Calculations with PET-OMat-S in UPET 0.3.1 gave the longitudinal speed of sound and bulk modulus of 16 crystals that contain nitrogen, which are collected in this table. The mean atomic mass was taken from the formula and was not calculated.

```
crystal             longitudinal speed of sound (km/s)  mean atomic mass (u)  bulk modulus (GPa)
Li12CrMoN8 (P-4m2)                               8.051                  15.6               83.38
Si5PbN8 (Pm)                                     7.585                  32.8              149.11
YSc5N6 (C2/m)                                    9.050                  33.1              184.69
AlGa2P2N (I-4m2)                                 6.682                  40.4               95.15
Ge5SnN8 (Pm)                                     6.699                  42.4              144.04
AlGa4P4N (R3m)                                   6.111                  44.4               84.52
AlIn2N3 (Cm)                                     6.285                  49.8              138.81
Zr6HfVN8 (P2/m)                                  7.216                  55.6              237.48
GaIn3N4 (P-43m)                                  5.745                  58.8              128.34
ZrHf2Ti2N5 (Imm2)                                6.868                  61.4              248.96
Hf3Ge3N8 (C2)                                    4.664                  61.8              121.20
HfNbN2 (P4/mmm)                                  6.181                  74.9              271.41
Ta3V3N4 (P4mm)                                   6.110                  75.2              292.26
Ta2WMoN4 (P-6m2)                                 6.571                  87.2              348.64
Hf3Ta5N8 (Pmm2)                                  6.069                  97.0              318.49
Hf2NCl (P-6m2)                                   4.479                 101.6              124.70
```

The longitudinal speed of sound ranged from 4.479 km/s for Hf2NCl to 9.050 km/s for YSc5N6. In most cases, a higher longitudinal speed of sound went with a lower mean atomic mass. Ta2WMoN4 and GaIn3N4 went against this. With a longitudinal speed of sound of 6.571 km/s, Ta2WMoN4 exceeded GaIn3N4, at 5.745 km/s, yet the mean atomic mass of Ta2WMoN4 was 87.2 u and thus higher than the 58.8 u of GaIn3N4. In the comparison of ZrHf2Ti2N5 with AlGa4P4N, the tendency was broken as well. The longitudinal speed of sound of ZrHf2Ti2N5 was higher than that of AlGa4P4N (6.868 km/s against 6.111 km/s), but its mean atomic mass was higher (61.4 u against 44.4 u). Similar longitudinal speeds of sound did not mean similar mean atomic masses. AlGa4P4N and Hf3Ta5N8 had longitudinal speeds of sound of 6.111 km/s and 6.069 km/s but mean atomic masses of 44.4 u and 97.0 u.